### Computed bulk modulus and Young's modulus of crystals of space group Pmn2_1

What you see in the table are the bulk modulus and Young's modulus of 8 crystals of space group Pmn2_1, calculated with PET-OMAD-S using UPET. The column with the mean atomic mass needs no calculation at all. You can read it off the formula.

| crystal | bulk modulus (GPa) | mean atomic mass (u) | Young's modulus (GPa) |
|---|---|---|---|
| CdAg2SnS4 | 58 | 72 | 43 |
| Ge3C | 100 | 57 | 147 |
| AgIrSi2 | 168 | 89 | 161 |
| BaSrCa2Sn2 | 28 | 90 | 44 |
| ScVGaAs | 118 | 60 | 148 |
| LiCuBr2 | 33 | 58 | 21 |
| ScTaB2 | 182 | 62 | 346 |
| WBiAs | 110 | 156 | 142 |

As a rough pattern, crystals with a higher bulk modulus also tend to have a higher Young's modulus, though not every pair follows it. One pair that breaks the pattern is CdAg2SnS4 and BaSrCa2Sn2. The bulk modulus of CdAg2SnS4 is 58 GPa and that of BaSrCa2Sn2 is 28 GPa, yet the Young's modulus of CdAg2SnS4, 43 GPa, is lower than the 44 GPa of BaSrCa2Sn2.